# Results for crystals that contain germanium: volume per atom and band gap

The table lists the volume per atom and band gap of 16 crystals that contain germanium, calculated with HISS+SOC in the unnamed plane-wave code. The mean atomic mass is not a calculated result. It follows from the chemical formula.

```
crystal             mean atomic mass (u)  volume per atom (Å³)  band gap (eV)
GeSn3O8 (Cmmm)                     46.40                11.054           4.42
GeSe2 (I-42d)                      76.86                27.798           2.95
MgGeP2 (I-42d)                     39.72                21.731           2.35
Al4GeSb2Te (I-42m)                 68.96                27.777           1.62
Al2Ga2GeSb2Te (C2)                 79.64                27.566           1.35
ZnCu2GeSe4 (I-42m)                 72.62                21.780           1.32
Ga4GeSb2Te (I-42m)                 90.33                27.282           0.91
GeTe (R3m)                        100.11                27.873           0.72
ZrGe2 (Cmcm)                       78.83                17.884           0.00
GeSeS (P4/mbm)                     61.22                20.683           0.00
W4Si3Ge5 (Imm2)                    98.56                14.136           0.00
GeSn2Te2Se2 (C2/m)                103.31                27.787           0.00
GeSn2Se4 (C2/m)                    89.42                25.600           0.00
Zr4Si3Ge5 (Cm)                     67.69                17.337           0.00
GeSn2Te3Se (Cm)                   110.26                30.085           0.00
GeSn2Te4 (C2/m)                   117.21                30.909           0.00
```

As a rule, the mean atomic mass is higher for the crystals whose volume per atom is larger. The tendency does not hold for Al4GeSb2Te and W4Si3Ge5. Although Al4GeSb2Te has the larger volume per atom, 27.777 Å³ against 14.136 Å³, its mean atomic mass of 68.96 u is lower than the 98.56 u of W4Si3Ge5. Another deviation occurs between GeSe2 and Ga4GeSb2Te. The volume per atom is larger for GeSe2 (27.798 Å³) than for Ga4GeSb2Te (27.282 Å³), whereas the mean atomic mass is lower for GeSe2 (76.86 u) than for Ga4GeSb2Te (90.33 u). Al4GeSb2Te and GeSn2Te2Se2 have nearly the same volume per atom (27.777 Å³ and 27.787 Å³) but clearly different mean atomic masses (68.96 u and 103.31 u).